**Computed values for crystals of four elements: formation energy, Debye temperature, density and mean nearest-neighbour distance**

The formation energy, Debye temperature, density and mean nearest-neighbour distance of 19 crystals of four elements are shown below. They were computed with SIESTA at the PBE level.

```
crystal,structure,formation energy (eV/atom),elastic Debye temperature (K),density (g/cm³),mean nearest-neighbour distance (Å)
YScP2O8,I-4m2,-2.964,592.8,3.9,1.68
MgHf2ZnO6,R3,-3.035,481.7,7.6,2.05
Zn3HgSeS3,P3m1,-0.640,234.8,5.2,2.42
TiNbW2O8,Pmmm,-2.320,550.8,7.7,2.00
KNbSO2,P4mm,-2.150,358.1,3.5,2.20
ZrHfCd2O6,R3,-2.505,339.2,7.2,2.13
Cs4InTl3I8,P-3m1,-1.360,87.7,4.6,3.67
HfZn4SnO8,F-43m,-1.844,385.1,6.8,2.04
SrPbS2O6,Pm,-1.681,306.3,5.0,1.79
SrTi2PbO6,Fm-3m,-2.841,567.4,6.5,2.14
CaCdPCl,Pmm2,-1.127,292.7,3.8,2.64
RbLaSeO,Pmm2,-2.088,176.3,4.1,2.62
Ti4P2IBr,P-6m2,-0.785,402.2,5.2,2.59
Na2TaNbO6,P4/mmm,-2.634,634.3,5.5,2.15
Na3SbSe2S2,Fmm2,-0.790,161.8,3.3,2.64
TiAlIrRu,P4mm,-0.916,410.1,10.7,2.63
K2AgAuO4,P-1,-0.749,282.4,5.8,2.19
SnPbBi2O6,R-3,-1.224,261.3,8.0,2.23
ZnCdHg2Te4,I-42m,-0.296,165.3,6.7,2.74
```

Most crystals with a larger mean nearest-neighbour distance show a lower Debye temperature. Compare Na2TaNbO6 and SrPbS2O6. The mean nearest-neighbour distance is 2.15 Å for Na2TaNbO6 and 1.79 Å for SrPbS2O6. The Debye temperature is 634.3 K for Na2TaNbO6 and 306.3 K for SrPbS2O6. So Na2TaNbO6 has the larger mean nearest-neighbour distance but the higher Debye temperature.

The mean nearest-neighbour distance of TiAlIrRu, 2.63 Å, is larger than the 2.19 Å of K2AgAuO4. Even so, the Debye temperature of TiAlIrRu is higher, at 410.1 K compared with 282.4 K for K2AgAuO4. This is also an exception. The Debye temperature of Na2TaNbO6 is 634.3 K. This is the highest value in the table. The Debye temperature of Cs4InTl3I8 is the lowest, at 87.7 K. The mean nearest-neighbour distance of ZrHfCd2O6 and SrTi2PbO6 is nearly the same (2.13 Å and 2.14 Å). Their Debye temperature values, 339.2 K and 567.4 K, are clearly apart.